Calculated values of Drude plasma energy, lattice parameter c and transverse speed of sound are reported here for 10 crystals of space group I4/mmm that contain arsenic. All calculations used PBEsol as implemented in VASP.

| crystal | Drude plasma energy (eV) | c (Å) | transverse speed of sound (km/s) |
|---|---|---|---|
| SrPd2As2 | 4.85 | 10.2236 | 2.21 |
| CaNi2As2 | 4.82 | 9.8562 | 2.65 |
| CaPd2As2 | 4.96 | 10.1358 | 2.06 |
| LaRu2As2 | 3.75 | 10.4866 | 2.64 |
| BaRu2As2 | 3.02 | 12.0520 | 2.40 |
| TaAs2 | 8.23 | 8.5041 | 2.87 |
| SrRu2As2 | 3.47 | 10.9875 | 2.50 |
| BaFe2As2 | 2.54 | 12.3885 | 2.59 |
| CaFe2As2 | 3.19 | 10.1955 | 3.25 |
| SrFe2As2 | 2.94 | 11.2604 | 2.71 |

- The highest Drude plasma energy in the table belongs to TaAs2 (8.23 eV), the lowest to BaFe2As2 (2.54 eV).
- Crystals with a higher Drude plasma energy tend to have a smaller lattice parameter c.
- Compared with CaFe2As2, LaRu2As2 has a higher Drude plasma energy (3.75 eV against 3.19 eV) but a larger lattice parameter c (10.4866 Å against 10.1955 Å), contrary to the tendency.